### A table of maximum atomic spin moment and band gap on the k-point mesh for crystals of space group C2/m that contain oxygen

Below you will find 13 crystals of space group C2/m that contain oxygen, together with their maximum atomic spin moment and band gap on the k-point mesh. These numbers were calculated using VASP 6.6.1 and r2SCAN. Before these calculations, the crystal structures were relaxed with a different method, PBE+U. Zero stands for any gap under 0.1 eV. Bear in mind that the mean atomic mass needs no calculation of this kind, since it comes straight from the formula.

| crystal | max. spin moment of an atom (μB) | mean atomic mass (u) | gap on the k-point mesh (eV) |
|---|---|---|---|
| YFeGe2O7 | 4.16 | 36.5 | 2.0 |
| LiVCo2O6 | 0.00 | 27.2 | 1.0 |
| RbMnMo2O8 | 3.69 | 38.4 | 1.0 |
| Hf9MnO20 | 2.95 | 66.0 | 1.2 |
| Ni2As2O7 | 1.71 | 34.5 | 2.4 |
| RbNa7Ni2O6 | 1.47 | 28.7 | 1.0 |
| FeCo4SbO8 | 4.07 | 38.7 | 0.3 |
| RbNaNiO2 | 1.38 | 39.8 | 0.8 |
| K2Mn6O13 | 3.00 | 29.3 | 0.0 |
| Li7Mn2Co3O12 | 2.86 | 22.0 | 1.5 |
| Co4Pb2O9F2 | 2.41 | 48.9 | 0.0 |
| SrMn2CoO6 | 3.41 | 35.2 | 0.0 |
| Ni2AgBiO4 | 1.55 | 62.3 | 0.2 |

The maximum atomic spin moment ranges from 0.00 μB for LiVCo2O6 up to 4.16 μB for YFeGe2O7. For these crystals, the maximum atomic spin moment and the mean atomic mass do not appear to be related in any clear way. The mean maximum atomic spin moment is 1.53 μB for the 4 crystals that contain nickel, and 2.95 μB for those that do not. Compare Hf9MnO20 with K2Mn6O13. Their maximum atomic spin moment is almost identical, at 2.95 μB and 3.00 μB, yet the mean atomic mass is 66.0 u for Hf9MnO20 and 29.3 u for K2Mn6O13.